We ran SevenNet-0 calculations in SevenNet 0.13.0 for 14 crystals of space group Cmcm and report their volume per atom and density in the following table. The column with the mean atomic mass needs no calculation, since the formula fixes it.

\begin{tabular}{lrrr}
\hline
crystal & volume per atom (Å³) & mean atomic mass (u) & density (g/cm³) \\
\hline
CeNiSi2 & 17.0 & 63.7 & 6.24 \\
LaPd & 26.0 & 122.7 & 7.84 \\
Li4TiO4 & 10.3 & 15.5 & 2.49 \\
TaSbO5 & 19.0 & 54.7 & 4.77 \\
Ir2W & 14.9 & 189.4 & 21.14 \\
TaSi2 & 15.0 & 79.0 & 8.76 \\
MgSeO4 & 12.8 & 27.9 & 3.62 \\
ZrCu & 17.6 & 77.4 & 7.29 \\
NaHO & 11.3 & 13.3 & 1.97 \\
NaIO2F2 & 16.3 & 36.6 & 3.72 \\
CdSO4 & 12.8 & 34.7 & 4.52 \\
Ag2S & 22.1 & 82.6 & 6.20 \\
CuSO4 & 11.7 & 26.6 & 3.79 \\
LaPt & 25.5 & 167.0 & 10.85 \\
\hline
\end{tabular}

Ir2W has the highest density in the table, 21.14 g/cm³, and NaHO the lowest, 1.97 g/cm³. In most cases, the crystal with the higher density also has the higher mean atomic mass. An example that does not fit is ZrCu, whose density (7.29 g/cm³) is higher than that of Ag2S (6.20 g/cm³), although its mean atomic mass (77.4 u) is lower than that of Ag2S (82.6 u). The lower density of Ag2S comes from the room its atoms take up. The volume per atom is 22.1 Å³ for Ag2S and 17.6 Å³ for ZrCu, and this outweighs the heavier atoms of Ag2S, because density is mean atomic mass divided by volume per atom. If we take only the 7 crystals that contain oxygen, the mean density is 3.55 g/cm³, compared with 9.76 g/cm³ for the remaining ones.